Table of net spin moment per atom and density of states near the Fermi level for films with (110) faces

Each row holds one of 15 films with (110) faces. The columns give net spin moment per atom and density of states near the Fermi level. The values come from calculations with PBEsol in SIESTA.

| crystal | crystal structure | film | net moment per atom (μB) | DOS within 0.2 eV of the Fermi level (states/eV per atom) |
|---|---|---|---|---|
| Mg3CoO4(110) | – | 12 Å, Co at the surface | 0.37 | 0.326 |
| MnAl2Cu(110) | P4/mmm | 5.9 Å | 0.68 | 0.553 |
| FeCo2Si(110) | Heusler | 7.8 Å | 1.24 | 0.596 |
| MnCoSn2(110) | Heusler | 6.7 Å | 1.04 | 0.702 |
| TiCo2Sn(110) | Heusler | 8.5 Å | 0.17 | 0.779 |
| Ta2CoRu(110) | P4/mmm | 6.4 Å | 0.09 | 0.828 |
| AlCoCu(110) | half-Heusler | 9.7 Å | 0.13 | 0.857 |
| La2Co3(110) | Cmce | 4.3 Å | 0.51 | 0.909 |
| FeNiPt2(110) | Pmmm | 6.5 Å | 1.14 | 1.049 |
| FeW3(110) | Fm-3m | 4.4 Å | 0.40 | 1.131 |
| MnFe2Co(110) | P4mm | 3.9 Å | 2.64 | 1.165 |
| CoNi2Cu2(110) | I4/mmm | 6.9 Å | 0.59 | 1.375 |
| V3CoRu2(110) | – | 13 Å, Co at the surface | 0.25 | 1.403 |
| CoNiPt(110) | I4mm | 5.6 Å | 1.03 | 1.429 |
| Ni(110) | fcc | 7.3 Å | 0.67 | 1.804 |

The density of states near the Fermi level is highest for Ni(110) (1.804 states/eV per atom). It is lowest for Mg3CoO4(110) (0.326 states/eV per atom). The density of states near the Fermi level does not follow the net spin moment per atom in any clear way here.